Calculated values of the estimated Vickers hardness, mean nearest-neighbour distance, band gap and density are presented for 6 crystals that contain aluminium. The calculations were carried out with the unnamed plane-wave code at the HSE06 level.

| crystal | structure | estimated Vickers hardness (GPa) | mean nearest-neighbour distance (Å) | band gap (eV) | density (g/cm³) |
|---|---|---|---|---|---|
| Al2B4Sb2AsP3 | Cm | 12.2 | 2.12 | 1.08 | 4.138 |
| Al5InAs6 | C222 | 6.3 | 2.47 | 2.10 | 4.074 |
| Al2GaSbAs2 | P3m1 | 6.0 | 2.49 | 0.65 | 4.378 |
| AlB2SbAsP | Cm | 11.8 | 2.14 | 0.99 | 4.403 |
| Al5InP6 | C222 | 7.2 | 2.39 | 2.30 | 2.833 |
| Al2B4Sb2As3P | Cm | 11.6 | 2.17 | 1.13 | 4.652 |

Sorting by estimated Vickers hardness and sorting by mean nearest-neighbour distance produce sequences that are exact mirror images of each other. The 3 crystals that contain boron have a mean estimated Vickers hardness of 11.9 GPa, compared with 6.5 GPa for the remainder. Al2B4Sb2AsP3 shows the highest estimated Vickers hardness of the set (12.2 GPa). At the other end lies Al2GaSbAs2, with 6.0 GPa.